## Distance to the site's neighbours, change in volume per atom and maximum gap near the Fermi level of point defects in crystals that contain carbon from calculation

The table below lists the distance to the site's neighbours, change in volume per atom and maximum gap near the Fermi level of 10 point defects in crystals that contain carbon, calculated at the GFN1-xTB level with tblite 0.8.0.

```
crystal  crystal structure                                                            defect  mean distance to neighbours (Å)  change in volume (%)  max. gap near the Fermi level (eV)
Si7SnC8                R3m                                                           4.76% P                            1.846                  -0.7                                1.39
SiC                  I-4m2  N-doped, +1% biaxial strain in the (001) plane, cell of 32 atoms                            1.929                  -0.3                                1.78
Si5SnC6                 Cm                                        Al-doped, cell of 48 atoms                            2.104                   0.2                                1.84
Si2C3                I-4m2                                         F-doped, cell of 50 atoms                            2.163                   0.3                                1.72
TiSi4C5                R3m                                        Al-doped, cell of 40 atoms                            2.080                   0.7                                0.20
C                     R-3m                                         B-doped, cell of 32 atoms                            1.496                   1.0                                0.24
Si6SnC7                R3m                                                           4.76% B                            2.013                   1.0                                1.27
Si4SnC5              I-4m2                                        As-doped, cell of 50 atoms                            2.273                   2.3                                1.79
Si4GeC5                 Cm                                        As-doped, cell of 30 atoms                            2.275                   4.2                                1.86
GeC            zinc blende                                                           12.5% P                            2.320                  10.0                                0.94
```

A larger distance to the site's neighbours is mostly found in crystals whose change in volume per atom is also larger. For B-doped C and Al-doped Si5SnC6 the tendency does not hold. With 1.0 %, the change in volume per atom of B-doped C is larger than the 0.2 % of Al-doped Si5SnC6, yet its distance to the site's neighbours, 1.496 Å, is smaller than 2.104 Å. An additional exception appears for Si6SnC7 with 4.76% B and F-doped Si2C3, where the larger change in volume per atom belongs to Si6SnC7 with 4.76% B (1.0 %, as opposed to 0.3 %) even though the distance to the site's neighbours of Si6SnC7 with 4.76% B is smaller (2.013 Å compared with 2.163 Å). Among the crystals in the table, GeC with 12.5% P has the largest change in volume per atom (10.0 %), whereas Si7SnC8 with 4.76% P has the smallest (-0.7 %).